### Calculated minimum optical phonon frequency, maximum zone-centre phonon frequency without LO shift and minimum direct gap of crystals of space group I-42d

What follows are 6 crystals of space group I-42d with their minimum optical phonon frequency, maximum zone-centre phonon frequency without LO shift and minimum direct gap. Every value comes from our own LDA calculations in the unnamed plane-wave code.

| crystal | min. optical phonon at Γ (cm⁻¹) | max. phonon at Γ, no LO shift (cm⁻¹) | minimum direct gap (eV) |
|---|---|---|---|
| SiSe2 | 67 | 446.81 | 2.1 |
| AlAgTe2 | 34 | 317.67 | 1.1 |
| GeS2 | 91 | 400.52 | 2.5 |
| SiS2 | 119 | 547.65 | 2.7 |
| SiO2 | 135 | 1120.51 | 5.8 |
| SnS2 | 59 | 346.50 | 1.4 |

Ranking by minimum optical phonon frequency reproduces the ranking by minimum direct gap exactly. If we take only the 3 crystals that contain silicon, the minimum direct gap averages 3.5 eV. Over the remaining crystals it averages 1.7 eV. The minimum direct gap ranges from 1.1 eV for AlAgTe2 up to 5.8 eV for SiO2. For SiO2 5.8 eV, SiS2 2.7 eV, SiSe2 2.1 eV, where one element steps down its group, the minimum direct gap drops steadily from one member to the next.